# Calculated mean nearest-neighbour distance, elastic constant C13 and band gap of crystals of space group P-4m2 that contain oxygen

Using VASP and PBEsol, we calculated the mean nearest-neighbour distance, elastic constant C13 and band gap for 12 crystals of space group P-4m2 that contain oxygen, and the table shows the results.

```
crystal	mean nearest-neighbour distance (Å)	C13 (GPa)	band gap (eV)
Cd2SeO	2.38	64	0.0
MgCuO2	1.95	92	0.0
HfNbO4	2.05	81	0.0
CdCoO2	2.00	117	0.0
MgCdO2	2.04	104	1.0
Lu2O3	2.21	58	1.1
Gd2O3	2.29	60	1.2
Y2O3	2.25	58	1.6
La2O3	2.39	57	2.2
ZrHfGe2O8	1.93	139	3.1
ZrHfSn2O8	2.05	134	3.2
ZrHfO4	2.07	68	4.2
```

No crystal in the table exceeds the elastic constant C13 of ZrHfGe2O8, at 139 GPa, and none falls below that of La2O3, at 57 GPa. Look down the table and a trend appears: crystals whose elastic constant C13 is higher usually have a mean nearest-neighbour distance that is smaller. The trend does not hold for ZrHfSn2O8 and MgCuO2. With 134 GPa against 92 GPa, ZrHfSn2O8 is the one whose elastic constant C13 is higher, but its mean nearest-neighbour distance is larger (2.05 Å against 1.95 Å). The comparison of Cd2SeO with Lu2O3 also goes against the trend. The elastic constant C13 of Cd2SeO is higher (64 GPa versus 58 GPa), while its mean nearest-neighbour distance (2.38 Å) is larger than that of Lu2O3 (2.21 Å).